Calculated minimum optical phonon frequency and volume per atom of crystals that contain lead

The table lists the minimum optical phonon frequency and volume per atom of 14 crystals that contain lead, calculated with PET-OMAD-S in UPET 0.3.1. The column of mean atomic mass is fixed by the composition and does not depend on the calculations.

| crystal | min. optical phonon at Γ (cm⁻¹) | volume per atom (Å³) | mean atomic mass (u) |
|---|---|---|---|
| Pt6Si2Pb (P-62m) | -94.0 | 15.88 | 159 |
| BaPbPI (Pmm2) | -38.5 | 46.29 | 126 |
| Si2SnPbC2 (Imm2) | -34.9 | 17.06 | 68 |
| SiSn3Pb6 (R3m) | 14.7 | 36.86 | 163 |
| SiSn2Pb (P3m1) | 21.6 | 32.10 | 118 |
| Sc2PbTe4 (Pnma) | 22.5 | 29.45 | 115 |
| GePb5C4 (R3m) | 23.1 | 20.51 | 116 |
| SrPb3Se2S2 (R-3m) | 35.9 | 27.47 | 116 |
| Ti6InPb (P-6m2) | 40.0 | 17.70 | 76 |
| Cu2HgPbSeS3 (Cm) | 42.7 | 22.37 | 89 |
| Ge4PbC3 (P3m1) | 60.8 | 16.12 | 67 |
| Si3PbC4 (P3m1) | 84.0 | 12.10 | 42 |
| PbTiO3 (P4mm) | 90.2 | 12.64 | 61 |
| NaPb (P4/mmm) | 102.7 | 27.38 | 115 |

The volume per atom ranges from 12.10 Å³ for Si3PbC4 to 46.29 Å³ for BaPbPI. Ordered by mean atomic mass, the crystals fall roughly into the same order of volume per atom.

Pt6Si2Pb is an exception: its mean atomic mass is higher than that of Sc2PbTe4 (159 u against 115 u), yet its volume per atom is smaller (15.88 Å³ against 29.45 Å³). Crystals that contain carbon, 4 in number, average 16.45 Å³ in volume per atom, while the remainder average 26.81 Å³.

The phonon frequencies listed here follow the usual convention: imaginary frequencies appear as negative values, and their presence means the structure is not stable as given.